Below are the calculated maximum atomic spin moments of 11 crystals of four elements. The calculations used r2SCAN as implemented in VASP 6.6.1. The crystal structures used here had been relaxed beforehand with PBE+U. The mean atomic mass is not a result of the calculations, but follows directly from the chemical formula.

\begin{tabular}{lrrr}
\hline
crystal & structure & mean atomic mass (u) & max. spin moment of an atom (μB) \\
\hline
Li5Cr4FeO10 & R-3m & 22.93 & 4.1 \\
Na6CrNi5O12 & P-1 & 28.14 & 2.5 \\
RbNa7Ni2O6 & C2/m & 28.74 & 1.5 \\
LiMnPdF6 & P4\_2nm & 31.37 & 4.5 \\
Fe2NiMoO6 & R3 & 36.23 & 3.8 \\
LuV4Co3O12 & C2/m & 37.38 & 2.6 \\
NaMn6TlO12 & P2 & 37.45 & 3.8 \\
Sr2YCo3O8 & I4/mcm & 40.64 & 2.8 \\
Sr2LaFe4O8 & Cmmm & 44.37 & 3.9 \\
V3CrTl2O8 & C2/m & 52.97 & 3.0 \\
V2Hg2OF6 & I4\_1/amd & 57.55 & 2.3 \\
\hline
\end{tabular}

In this table, mean atomic mass and maximum atomic spin moment show no clear relation to each other. In maximum atomic spin moment, the table spans from RbNa7Ni2O6, at 1.5 μB, up to LiMnPdF6, at 4.5 μB. Averaged over the 3 crystals that contain iron, the maximum atomic spin moment is 3.9 μB, while the remaining crystals average 2.9 μB.